**Summary of substitution energy and change in volume per atom for lithium-doped crystals that contain tellurium**

Listed are 9 lithium-doped crystals that contain tellurium with their substitution energy and change in volume per atom, as calculated by PBEsol in VASP.

| crystal | crystal structure | defect | substitution energy (eV) | change in volume (%) |
|---|---|---|---|---|
| MgZnTe2 | R3m | Li-doped, cell of 28 atoms | 0.0 | 0.2 |
| PtTe | NiAs type | Li-doped, cell of 32 atoms | −1.1 | 0.1 |
| ZnCd2Te3 | P3m1 | Li-doped, cell of 24 atoms | −0.2 | −0.1 |
| Cr2AgTe4 | spinel | Li-doped, cell of 28 atoms | −1.1 | −0.3 |
| GaAgTe2 | I-42d | Li-doped, cell of 32 atoms | 0.2 | −0.5 |
| MgCdTe2 | P-4m2 | Li-doped, cell of 32 atoms | 1.0 | −0.9 |
| Mg2Cd3Te5 | R3m | Li-doped, cell of 30 atoms | 0.9 | −1.1 |
| CdTe | zinc blende | Li-doped, cell of 32 atoms | −0.2 | −1.2 |
| CdHg3Te4 | P-43m | Li-doped, cell of 32 atoms | −0.4 | −1.4 |

Within this set, the change in volume per atom cannot be inferred from the substitution energy, as no clear relation between them is seen. The change in volume per atom is largest for Li-doped MgZnTe2, with 0.2 %, and smallest for Li-doped CdHg3Te4, with −1.4 %. A mean change in volume per atom of −0.9 % is obtained for the 5 crystals that contain cadmium, compared with −0.1 % for the rest.